Below you will find 10 crystals of space group P3m1 with their basal-plane phonon-limited resistivity at 300 K, formation energy and electron–phonon coupling constant, all of them computed with PBEsol in the unnamed code.

| crystal | basal-plane phonon-limited resistivity at 300 K (μΩ cm) | formation energy (eV/atom) | electron–phonon coupling λ |
|---|---|---|---|
| WMoC | 14.72 | -0.09 | 0.5 |
| Al2CuPt | 9.21 | -0.26 | 0.3 |
| NbVN2 | 75.95 | -0.91 | 0.8 |
| AlCuAgIr | 11.10 | -0.11 | 0.3 |
| Nb4MoCN4 | 24.89 | -0.98 | 0.2 |
| Al2RhIr | 11.64 | -0.32 | 0.4 |
| AgAu | 2.28 | -0.03 | 0.2 |
| Ti3Al2MoN2 | 17.43 | -1.06 | 0.2 |
| Al3NiPt | 5.14 | -0.80 | 0.2 |
| AlCu | 7.91 | -0.03 | 0.4 |

On the whole, the basal-plane phonon-limited resistivity at 300 K tends to be lower where the formation energy is higher. WMoC and Al3NiPt go against this. The formation energy of WMoC is higher (-0.09 eV/atom against -0.80 eV/atom), but its basal-plane phonon-limited resistivity at 300 K is higher than that of Al3NiPt (14.72 μΩ cm against 5.14 μΩ cm). For the 3 crystals that contain nitrogen, the average formation energy is -0.98 eV/atom. For all the others it is -0.23 eV/atom.